### Crystals that contain palladium: mean nearest-neighbour distance and formation energy

The entries in the table are the mean nearest-neighbour distance and formation energy of 18 crystals that contain palladium, computed with OFR2 in VASP. No calculation enters the mean atomic mass. It follows from the formula of each crystal.

| crystal | mean nearest-neighbour distance (Å) | formation energy (eV/atom) | mean atomic mass (u) |
|---|---|---|---|
| In7Au4Pd (P-43m) | 2.7910 | -0.24 | 141.50 |
| Hf4PdPt3Ge4 (P-43m) | 2.6313 | -0.96 | 141.34 |
| Pd5Pt3 (R-3m) | 2.7524 | -0.03 | 139.67 |
| InAu4Pd7 (P-43m) | 2.6385 | 0.21 | 137.30 |
| PdPtTe4 (P-3m1) | 2.6986 | -0.39 | 135.32 |
| InAuPd2 (P4/mmm) | 2.8201 | -0.45 | 131.16 |
| AuPdSn4 (P4/mmm) | 2.8176 | -0.22 | 129.71 |
| LuPd2Sn (Heusler) | 2.8698 | -0.86 | 126.63 |
| Pd3Ru (Cu3Au type) | 2.7231 | 0.21 | 105.08 |
| PdPtSiGe (Pmn2_1) | 2.4460 | -0.54 | 100.55 |
| Ti4PdPt3Ge4 (P-43m) | 2.5564 | -0.86 | 97.80 |
| MnPd2Sn (Heusler) | 2.7453 | -0.41 | 96.62 |
| TiPd2Sn (Heusler) | 2.7665 | -0.60 | 94.85 |
| Zr3Al3PdIr2 (P-62m) | 2.6597 | -0.92 | 93.94 |
| CuPd (CsCl type) | 2.5677 | -0.11 | 84.98 |
| Fe2Ni2Pd5Si (P4/mmm) | 2.5790 | -0.05 | 78.93 |
| V3Pd (Pm-3n) | 2.4507 | -0.15 | 64.81 |
| CoNiPdSi6 (P3m1) | 2.3081 | -0.35 | 43.62 |

Averaged over the 3 crystals that contain germanium, the formation energy is -0.79 eV/atom. For the remaining crystals the mean is -0.29 eV/atom. If the crystals are sorted by formation energy, their mean nearest-neighbour distance shows no clear pattern.